The table gives the outward shift of the neighbours, defect formation energy and density of states near the Fermi level calculated for 9 point defects in crystals that contain aluminium. The calculations were performed with the unnamed plane-wave code at the PBEsol level.

```
crystal    crystal structure                                                                              defect  mean outward shift of neighbours (Å)  defect formation energy (eV)  DOS within 0.4 eV of the Fermi level (states/eV per atom)
TiAlO3                   R3c                                                        Ti vacancy, cell of 39 atoms                                 0.136                         0.617                                                        0.3
AlB2AsP2                  Cm  B vacancy (next to 4 P), +3% biaxial strain in the (10-10) plane, cell of 23 atoms                                 0.002                         2.070                                                        0.3
AlInSbN                 P3m1                                                 In-on-Sb antisite, cell of 36 atoms                                 0.001                         0.577                                                        0.2
TaNbAl6                 Cmmm       Nb-on-Ta antisite, −0.75% biaxial strain in the (010) plane, cell of 32 atoms                                 0.001                        −0.435                                                        0.2
Zn3Al2Pt3                 Pm                                          Pt vacancy (site 2 of 3), cell of 31 atoms                                −0.016                         1.699                                                        0.3
Al5NiCu                  R3m                                                 Ni-on-Cu antisite, cell of 28 atoms                                −0.022                        −0.576                                                        0.4
Ti4Al5Ag              P4/mmm                                          Ti vacancy (site 2 of 2), cell of 39 atoms                                −0.036                         1.858                                                        0.7
Al3Fe2                I4/mmm                                                        Fe vacancy, cell of 24 atoms                                −0.057                         1.227                                                        0.9
La2Al2I             P6_3/mmc                                                 La-on-Al antisite, cell of 30 atoms                                −0.160                         2.567                                                        0.5
```

In most cases, the outward shift of the neighbours is smaller where the density of states near the Fermi level is higher. Contrary to this tendency, the Ti vacancy in TiAlO3 has a higher density of states near the Fermi level than the In-on-Sb antisite in AlInSbN (0.3 states/eV per atom against 0.2 states/eV per atom), while its outward shift of the neighbours is larger (0.136 Å against 0.001 Å).

All defects are neutral, and their energies refer to atoms exchanged with the pure elements.